## Calculated distance to the site's neighbours and change in volume per atom for a set of point defects in crystals that contain sulfur

Calculations with MACE-MPA-0+D3(BJ) in MACE 0.3.16 provided the distance to the site's neighbours and change in volume per atom of the 18 point defects in crystals that contain sulfur collected in the following table.

```
crystal,crystal structure,defect,mean distance to neighbours (Å),change in volume (%)
LiInS2,I-42d,25% Sb,2.7469,7.497
ZrHfSeS3,P3m1,"Te-doped, cell of 24 atoms",2.8975,2.432
Bi2S3,R-3m,4.76% Sb,2.9957,1.358
Zn3CdSe2S2,P3m1,8.33% In,2.5603,1.264
Zn3CdS4,P-43m,"Sb-doped, cell of 32 atoms",2.6620,1.206
Zr2TiVS8,P-3m1,"As-doped, cell of 36 atoms",2.5962,0.136
ZrS3,P2_1/m,"Br-doped, +2% biaxial strain in the (001) plane, cell of 32 atoms",2.7965,0.085
MoSeS,P3m1,8.33% V,2.3676,-0.108
WS2,P6_3/mmc,"Fe-doped, cell of 24 atoms",2.3031,-0.409
W2SeS3,C2/m,"Cr-doped, cell of 24 atoms",2.3676,-0.512
Zn5HgSe3S3,P3m1,6.67% Al,2.4082,-0.545
ZnCd2Te2S,P3m1,"Ga-doped, cell of 24 atoms",2.6773,-0.553
ZrS2,CdI2 type,"P-doped, cell of 27 atoms",2.5680,-0.812
Zn6TeSe3S2,P3m1,"P-doped, cell of 36 atoms",2.2918,-0.909
InSbS,C2/m,"O-doped, cell of 36 atoms",2.1636,-1.307
Ga3InSe2S2,P3m1,"Ge-doped, cell of 32 atoms",2.3838,-1.415
SnS2,P6_3mc,"Cu-doped, cell of 24 atoms",2.4217,-2.617
ZnHgS2,Cm,16.7% Al,2.2661,-2.850
```

Crystals with a larger change in volume per atom generally have a larger distance to the site's neighbours as well, although the relation is not strict. MoSeS with 8.33% V and P-doped ZrS2 do not follow the tendency. The change in volume per atom is -0.108 % for MoSeS with 8.33% V and -0.812 % for P-doped ZrS2, so larger for MoSeS with 8.33% V, while the distance to the site's neighbours of MoSeS with 8.33% V (2.3676 Å) is smaller than that of P-doped ZrS2 (2.5680 Å). Another exception concerns Fe-doped WS2, whose change in volume per atom of -0.409 % is larger than the -2.617 % of Cu-doped SnS2, while its distance to the site's neighbours of 2.3031 Å is nonetheless smaller than the 2.4217 Å of Cu-doped SnS2.